The following table gives the band gap, effective hole mass and effective electron mass for 12 crystals of space group P3m1. These values come from r2SCAN+rVV10 calculations carried out in VASP. The geometries entering these calculations had been relaxed with PBE.

| crystal | band gap (eV) | hole mass (mₑ) | electron mass (mₑ) |
|---|---|---|---|
| ZrHfSnO6 | 2.974 | 0.96 | 0.687 |
| BeCd2Te2Se | 0.953 | 0.28 | 0.123 |
| Y2GaN3 | 0.816 | 2.30 | 0.209 |
| In6AsP5 | 0.587 | 0.16 | 0.054 |
| CdPbTe2 | 1.008 | 0.51 | 0.327 |
| Al6AsP5 | 1.929 | 0.41 | 0.342 |
| ZnCd2Te2Se | 0.824 | 0.22 | 0.090 |
| MnCdTe2 | 1.067 | 0.26 | 0.101 |
| Mg3TeSeS | 1.926 | 0.50 | 0.234 |
| CdPbSe2 | 1.176 | 0.64 | 0.364 |
| MgCd2Te2Se | 0.920 | 0.28 | 0.115 |
| B2PN | 0.591 | 0.31 | 0.405 |

The effective electron mass mostly increases together with the effective hole mass. Y2GaN3 departs from this trend. Its effective hole mass is larger than that of B2PN (2.30 mₑ against 0.31 mₑ), yet its effective electron mass is smaller (0.209 mₑ against 0.405 mₑ). Y2GaN3 has the largest effective hole mass in the table, and In6AsP5 has the smallest effective hole mass.